The table lists density of states near the Fermi level and lattice parameter a for 10 crystals of space group P4/nmm that contain antimony, calculated with PBE in VASP. The mean atomic mass column follows directly from each formula and was not calculated.

| crystal | DOS within 0.2 eV of the Fermi level (states/eV per atom) | a (Å) | mean atomic mass (u) |
|---|---|---|---|
| Cu2Sb | 0.3 | 4.0361 | 82.95 |
| LaCuSbO | 0.3 | 4.0873 | 85.05 |
| BaCuSbF | 0.4 | 4.5004 | 85.41 |
| Au2Sb | 0.4 | 4.2425 | 171.90 |
| Zn2Sb | 0.4 | 4.4404 | 84.17 |
| Pt2Sb | 0.5 | 3.9972 | 170.64 |
| BaNiSbF | 0.5 | 4.4879 | 84.20 |
| YPd2Sb2 | 0.5 | 4.4671 | 109.05 |
| Mn2Sb | 1.0 | 3.9040 | 77.21 |
| PrSbTe | 1.6 | 4.3715 | 130.09 |

No clear link between the mean atomic mass and the lattice parameter a appears here. The lattice parameter a is largest for BaCuSbF, at 4.5004 Å, and smallest for Mn2Sb, at 3.9040 Å.